A comparison of ionisation energy, band gap and electron affinity among films with (110) faces

This section collects the ionisation energy, band gap and electron affinity of 10 films with (110) faces. Every value was obtained from HSE06@PBE calculations carried out in GPAW. Before these calculations, the structures were relaxed with a different method, PBEsol.

```json
[
  {"crystal": "Y2Si2O7(110)", "crystal structure": "C2/m", "film": "5.4 Å", "ionisation energy (eV)": 7.46, "band gap (eV)": 5.4, "electron affinity (eV)": 2.01},
  {"crystal": "Cs2SnI4Br2(110)", "crystal structure": "Imm2", "film": "13.2 Å", "ionisation energy (eV)": 6.29, "band gap (eV)": 1.3, "electron affinity (eV)": 4.96},
  {"crystal": "SnS(110)", "crystal structure": "Pnma", "film": "3.8 Å", "ionisation energy (eV)": 5.52, "band gap (eV)": 1.5, "electron affinity (eV)": 4.01},
  {"crystal": "LiCl(110)", "crystal structure": "rock salt", "film": "16.1 Å", "ionisation energy (eV)": 7.67, "band gap (eV)": 6.4, "electron affinity (eV)": 1.27},
  {"crystal": "Ge2N2O(110)", "crystal structure": "Cmc2_1", "film": "14.8 Å", "ionisation energy (eV)": 7.54, "band gap (eV)": 3.4, "electron affinity (eV)": 4.12},
  {"crystal": "Cd5Se2S3(110)", "crystal structure": "–", "film": "10 Å, Se at the surface", "ionisation energy (eV)": 6.27, "band gap (eV)": 2.2, "electron affinity (eV)": 4.03},
  {"crystal": "ZrSiO4(110)", "crystal structure": "F-43m", "film": "5.8 Å", "ionisation energy (eV)": 6.68, "band gap (eV)": 3.1, "electron affinity (eV)": 3.63},
  {"crystal": "AlGaO3(110)", "crystal structure": "C2/m", "film": "8.7 Å", "ionisation energy (eV)": 8.07, "band gap (eV)": 4.4, "electron affinity (eV)": 3.68},
  {"crystal": "ZrO2(110)", "crystal structure": "I4_1/amd", "film": "8.5 Å", "ionisation energy (eV)": 7.56, "band gap (eV)": 5.6, "electron affinity (eV)": 1.95},
  {"crystal": "SiC(110)", "crystal structure": "zinc blende", "film": "9.3 Å, H-capped", "ionisation energy (eV)": 5.71, "band gap (eV)": 3.0, "electron affinity (eV)": 2.73}
]
```

Of the crystals listed, LiCl(110) has the largest band gap (6.4 eV), while the smallest band gap belongs to Cs2SnI4Br2(110) (1.3 eV). Sorting the crystals by band gap reveals a general tendency for the ionisation energy to be higher where the band gap is larger. A counterexample is provided by ZrO2(110), whose band gap of 5.6 eV is larger than the 4.4 eV of AlGaO3(110), while its ionisation energy of 7.56 eV is lower than that of AlGaO3(110), which is 8.07 eV.